SIESTA calculations with revPBE+D3 gave the minimum direct gap and mean nearest-neighbour distance of the 13 crystals of two elements set out in the table.

| crystal | minimum direct gap (eV) | mean nearest-neighbour distance (Å) |
|---|---|---|
| Cu2O (Pn-3m) | 0.44 | 1.864 |
| GaSe (P-6m2) | 0.59 | 2.481 |
| BiI (C2/m) | 0.68 | 3.120 |
| ZnO (wurtzite) | 1.09 | 2.002 |
| CdS (zinc blende) | 1.45 | 2.519 |
| AlSb (zinc blende) | 1.51 | 2.682 |
| LiO (P6_3/mmc) | 2.11 | 1.798 |
| LaI3 (P6_3/m) | 2.27 | 3.341 |
| ZnS (wurtzite) | 2.65 | 2.336 |
| LaBr3 (P6_3/m) | 3.10 | 3.141 |
| Lu2O3 (P-3m1) | 3.78 | 2.236 |
| BiF3 (P6_3/mmc) | 5.04 | 2.387 |
| BN (wurtzite) | 8.41 | 1.564 |

Mean nearest-neighbour distance and minimum direct gap do not appear to be connected in any clear way across these crystals. The minimum direct gap is largest for BN (8.41 eV) and smallest for Cu2O (0.44 eV).